# Calculated density, density of states near the Fermi level and mean nearest-neighbour distance for crystals that contain zirconium

For 9 crystals that contain zirconium, the density, density of states near the Fermi level and mean nearest-neighbour distance were calculated with PBE in VASP, and the results are collected below. The mean atomic mass in the table is not a result of the calculations but follows directly from the formula.

```
crystal,structure,density (g/cm³),mean atomic mass (u),DOS within 0.2 eV of the Fermi level (states/eV per atom),mean nearest-neighbour distance (Å)
ZrSi2,I4/mmm,4.938,49.13,0.8,2.6682
ZrV3Si4,Pm,5.129,44.55,0.8,2.4712
Zr2As3Se,P4mm,6.827,81.03,0.2,2.7993
Zr4Nb2N3,C2/m,7.230,65.86,0.7,2.2251
Zr4Mo2NO,P-3m1,7.571,73.35,0.9,2.4523
ZrMn2,cubic Laves,7.732,67.03,1.1,2.6236
ZrHf2Ti2N5,Imm2,9.238,61.40,0.4,2.2067
ZrWN,P4/nmm,10.976,96.36,0.9,2.2134
ZrTa4C5,C2/m,12.595,87.51,0.3,2.2349
```

- The mean nearest-neighbour distance ranges from 2.2067 Å for ZrHf2Ti2N5 up to 2.7993 Å for Zr2As3Se.
- On the whole, the mean nearest-neighbour distance is smaller where the density is higher, although the rule is not strict.
- ZrMn2 and Zr4Nb2N3 provide a counterexample. The density of ZrMn2 is higher (7.732 g/cm³ against 7.230 g/cm³), but the mean nearest-neighbour distance of ZrMn2 is larger (2.6236 Å against 2.2251 Å).